# Results: minimum direct gap, electron affinity and ionisation energy of films with (010) faces

This section reports the minimum direct gap, electron affinity and ionisation energy of 16 films with (010) faces. The values were calculated with GPAW, using HSE06@PBE. All structures were relaxed beforehand with PBEsol, and these geometries were kept for the present calculations.

\begin{tabular}{lrrrrr}
\hline
crystal & crystal structure & film & minimum direct gap (eV) & electron affinity (eV) & ionisation energy (eV) \\
\hline
KInI2(010) & – & 12 Å, K at the surface & 1.8 & 1.9 & 3.714 \\
Ga2AsN(010) & Cm & 16.0 Å & 1.9 & 3.8 & 5.570 \\
Cd2SeS(010) & Pmc2\_1 & 21.9 Å & 1.8 & 4.5 & 6.255 \\
Si2Ge(010) & Imma & 5.8 Å, H-capped & 2.0 & 2.9 & 4.899 \\
CdPbO2(010) & P2\_1/m & 6.0 Å & 3.3 & 2.8 & 5.856 \\
Al2GaAsP2(010) & – & 12 Å, As at the surface & 2.3 & 3.9 & 5.715 \\
AlGaIn3P5(010) & Cm & 6.0 Å & 1.4 & 4.6 & 5.768 \\
SrF2(010) & Pnma & 5.7 Å & 8.1 & 1.1 & 9.171 \\
GaAlN2(010) & Cm & 6.3 Å & 3.6 & 3.2 & 6.767 \\
Bi2O3(010) & P2\_1/c & 4.0 Å & 4.3 & 1.9 & 6.209 \\
SnSiO4(010) & P2\_1/c & 6.8 Å & 3.8 & 5.5 & 9.213 \\
NaLiY2Se4(010) & C2/m & 8.1 Å & 3.1 & 2.5 & 5.538 \\
Hf2In2O7(010) & C2/m & 13.5 Å & 4.4 & 4.0 & 8.252 \\
Si2N2O(010) & Cmc2\_1 & 11.0 Å & 4.8 & 2.9 & 7.540 \\
Al2GaIn2P5(010) & Cm & 4.0 Å & 2.9 & 3.4 & 6.133 \\
BiF3(010) & Pnma & 3.6 Å & 5.7 & 3.6 & 9.316 \\
\hline
\end{tabular}

The minimum direct gaps range from 1.4 eV for AlGaIn3P5(010) to 8.1 eV for SrF2(010). In general, the ionisation energy is higher where the minimum direct gap is larger. A counterexample is NaLiY2Se4(010), whose minimum direct gap (3.1 eV) is larger than that of Cd2SeS(010) (1.8 eV) but whose ionisation energy (5.538 eV) is lower than the value for Cd2SeS(010) (6.255 eV). For Si2Ge(010) and AlGaIn3P5(010), the tendency is not followed either. Si2Ge(010) is found to have the larger minimum direct gap of the two (2.0 eV and 1.4 eV, respectively), whereas the ionisation energy calculated for Si2Ge(010) (4.899 eV) is lower than that calculated for AlGaIn3P5(010) (5.768 eV).